# Effective electron mass, minimum direct gap and effective hole mass for crystals that contain oxygen

We calculated the effective electron mass, minimum direct gap and effective hole mass of 11 crystals that contain oxygen at the LDA+U level with SIESTA 5.4.2. The values are listed in the table below. The crystal structures had previously been relaxed with PBEsol.

```
crystal    structure  electron mass (mₑ)  minimum direct gap (eV)  hole mass (mₑ)
NiCO3           R-3c                3.09                     3.67            2.55
MnCO3           R-3c                1.38                     3.99            2.09
Mg2TiSnO6         R3                0.65                     3.31            1.79
Li2TaSbO6        R-3                0.63                     3.23            1.94
MgHfO3          Cmce                0.56                     3.43            1.41
TiSnPb2O6       Pmm2                0.53                     1.93            0.58
CdSO4           Cmcm                0.43                     3.18            1.49
Mg4ZrSnO8       P2/m                0.41                     3.40            1.45
HfSi2GeO8      I-4m2                0.38                     1.31            1.89
HfGeO4        Pmn2_1                0.36                     1.87            1.70
Mg4GeSnO8       P2/m                0.31                     2.98            1.71
```

Across the table, the effective electron mass is largest for NiCO3 (3.09 mₑ) and smallest for Mg4GeSnO8 (0.31 mₑ). As a rule, though not in every case, the minimum direct gap is larger for crystals whose effective electron mass is larger. The trend does not hold for Mg2TiSnO6 and MgHfO3. The effective electron mass is larger for Mg2TiSnO6 (0.65 mₑ) than for MgHfO3 (0.56 mₑ), but the minimum direct gap of Mg2TiSnO6, 3.31 eV, is smaller than the 3.43 eV of MgHfO3. A comparison of Li2TaSbO6 with Mg4ZrSnO8 gives a further counter-example. Despite its larger effective electron mass (0.63 mₑ, against 0.41 mₑ for Mg4ZrSnO8), Li2TaSbO6 shows a minimum direct gap of 3.23 eV, which is smaller than the value of 3.40 eV obtained for Mg4ZrSnO8.